### Calculated degree of spin polarisation near the Fermi level, maximum atomic spin moment and density of states near the Fermi level of crystals that contain palladium

Here you find 9 crystals that contain palladium with their degree of spin polarisation near the Fermi level, maximum atomic spin moment and density of states near the Fermi level, each calculated with LDA in VASP. The structures come from an earlier relaxation with PBEsol, not with the method used here.

```
crystal      structure  degree of spin polarisation (%)  max. spin moment of an atom (μB)  DOS within 0.2 eV of the Fermi level (states/eV per atom)
MnPd         CsCl type                            60.59                             3.737                                                       0.67
MnPd2Pt2Ru3       Pmmm                            14.03                             1.359                                                       1.19
MnFeNi3Pd3        P4mm                            30.75                             3.507                                                       0.75
Fe2NiPd           Pmm2                            58.48                             2.597                                                       0.92
Mn2Ni3Pd3         P4mm                             4.04                             3.415                                                       1.13
Fe2PdPt           Pmmm                            41.84                             2.769                                                       0.69
CoNiPd2           Pmmm                            67.84                             1.868                                                       1.25
Ni7Pd             C2/m                            77.75                             0.649                                                       1.71
Fe2CoPd2          I4mm                            61.59                             2.864                                                       0.88
```

- Ni7Pd has the highest density of states near the Fermi level in the table, 1.71 states/eV per atom, and MnPd has the lowest, 0.67 states/eV per atom.
- As the maximum atomic spin moment rises, the density of states near the Fermi level tends to fall.
- Compare Mn2Ni3Pd3 and Fe2PdPt: the maximum atomic spin moment is 3.415 μB for Mn2Ni3Pd3 and 2.769 μB for Fe2PdPt, while the density of states near the Fermi level is 1.13 states/eV per atom and 0.69 states/eV per atom. So Mn2Ni3Pd3 has the larger maximum atomic spin moment but a higher density of states near the Fermi level.
- The mean density of states near the Fermi level is 0.81 states/eV per atom for the 4 crystals that contain iron and 1.19 states/eV per atom for the rest.